We computed the lattice parameter a and density of states near the Fermi level of 14 crystals of space group P4/mmm that contain nitrogen at the revTPSS level in VASP, and the table gathers the values.

```
crystal   a (Å)  DOS within 0.2 eV of the Fermi level (states/eV per atom)
NbVN2    3.0581                                                       0.64
HfMoN2   3.1210                                                       0.63
TiMoN2   3.0255                                                       0.59
MoSiN2   3.0177                                                       0.55
TaWN2    3.0911                                                       0.53
NbRuN2   3.1106                                                       0.46
TaCrN2   3.0469                                                       0.45
ZrNbN2   3.1776                                                       0.45
ZrTiN2   3.1424                                                       0.42
TaNbN2   3.1246                                                       0.41
ZrGeN2   3.2260                                                       0.39
ZrTiCN   3.1954                                                       0.32
ZrHfN2   3.2165                                                       0.31
Hf2CN    3.2294                                                       0.21
```

Crystals with a larger lattice parameter a tend to have a lower density of states near the Fermi level, though not necessarily without exceptions. One exception is given by HfMoN2 and TaCrN2: the lattice parameter a is larger for HfMoN2 (3.1210 Å) than for TaCrN2 (3.0469 Å), while the density of states near the Fermi level is higher for HfMoN2 (0.63 states/eV per atom) than for TaCrN2 (0.45 states/eV per atom). The tendency also fails for NbVN2 compared with MoSiN2. The lattice parameter a of NbVN2 is larger (3.0581 Å against 3.0177 Å), and yet its density of states near the Fermi level is higher than that of MoSiN2 (0.64 states/eV per atom against 0.55 states/eV per atom). For HfMoN2 and TaNbN2 the lattice parameter a is nearly the same, 3.1210 Å and 3.1246 Å, whereas the density of states near the Fermi level differs clearly: 0.63 states/eV per atom for HfMoN2 and 0.41 states/eV per atom for TaNbN2. At the top end of the lattice parameter a values sits Hf2CN with 3.2294 Å. At the bottom end is MoSiN2 with 3.0177 Å.